The table lists the band gaps of 12 crystals that contain phosphorus, calculated with HSE06 in VASP 6.6.1. Before these runs, PBEsol relaxes each crystal structure. We take the mean atomic mass from the formula. It is not a calculation result.

```json
[
  {"crystal": "AlBP2", "structure": "P3m1", "mean atomic mass (u)": 24.93, "band gap (eV)": 1.057},
  {"crystal": "Al5InP6", "structure": "Cm", "mean atomic mass (u)": 36.30, "band gap (eV)": 2.288},
  {"crystal": "ScP", "structure": "rock salt", "mean atomic mass (u)": 37.97, "band gap (eV)": 0.000},
  {"crystal": "BaCaMg4P4", "structure": "P2/m", "mean atomic mass (u)": 39.85, "band gap (eV)": 1.909},
  {"crystal": "AlGa2P3", "structure": "Cm", "mean atomic mass (u)": 43.23, "band gap (eV)": 2.300},
  {"crystal": "Al3InAs2P2", "structure": "P3m1", "mean atomic mass (u)": 50.94, "band gap (eV)": 1.580},
  {"crystal": "Al2SbAsP2", "structure": "P3m1", "mean atomic mass (u)": 52.10, "band gap (eV)": 0.000},
  {"crystal": "RuP2", "structure": "Pnnm", "mean atomic mass (u)": 54.34, "band gap (eV)": 1.203},
  {"crystal": "Ga2InP3", "structure": "I-4m2", "mean atomic mass (u)": 57.86, "band gap (eV)": 2.157},
  {"crystal": "NbP", "structure": "P6_3/mmc", "mean atomic mass (u)": 61.94, "band gap (eV)": 0.000},
  {"crystal": "In8AsP7", "structure": "Fmm2", "mean atomic mass (u)": 75.64, "band gap (eV)": 1.335},
  {"crystal": "BaAgP", "structure": "P6_3/mmc", "mean atomic mass (u)": 92.06, "band gap (eV)": 0.622}
]
```

Averaged over the 4 crystals that contain indium, the band gap is 1.840 eV. The other crystals average 0.886 eV. The band gap gives no useful indication of the mean atomic mass here.